The following longitudinal speed of sound, maximum zone-centre phonon frequency without LO shift and mean nearest-neighbour distance values were obtained from MACE calculations with MACE-MPA-0. The set comprised 10 crystals of space group Pmn2_1.

\begin{tabular}{lrrr}
\hline
crystal & longitudinal speed of sound (km/s) & max. phonon at Γ, no LO shift (cm⁻¹) & mean nearest-neighbour distance (Å) \\
\hline
ZrRuN & 5.2 & 349 & 2.1234 \\
HfNbO4 & 4.9 & 668 & 1.9668 \\
OsTeSe & 4.9 & 228 & 2.5335 \\
ScInN2 & 6.0 & 589 & 2.1265 \\
CoPtSi2 & 5.7 & 422 & 2.3424 \\
NbAlO4 & 6.9 & 988 & 1.8805 \\
Al2PCl & 4.0 & 504 & 2.2510 \\
NbCo2MoSi2 & 7.2 & 403 & 2.3758 \\
FeCoAs2 & 5.7 & 287 & 2.3098 \\
In2PCl & 3.7 & 254 & 2.5666 \\
\hline
\end{tabular}

The maximum zone-centre phonon frequency without LO shift was highest for NbAlO4 (988 cm⁻¹) and lowest for OsTeSe (228 cm⁻¹). Crystals with a higher maximum zone-centre phonon frequency without LO shift generally had a smaller mean nearest-neighbour distance. CoPtSi2 and ZrRuN went against this trend. CoPtSi2 had the higher maximum zone-centre phonon frequency without LO shift of the two (422 cm⁻¹ against 349 cm⁻¹), yet its mean nearest-neighbour distance was larger: 2.3424 Å against 2.1234 Å. Averaged over the 3 crystals that contain niobium, the maximum zone-centre phonon frequency without LO shift was 686 cm⁻¹. For the rest it was 376 cm⁻¹.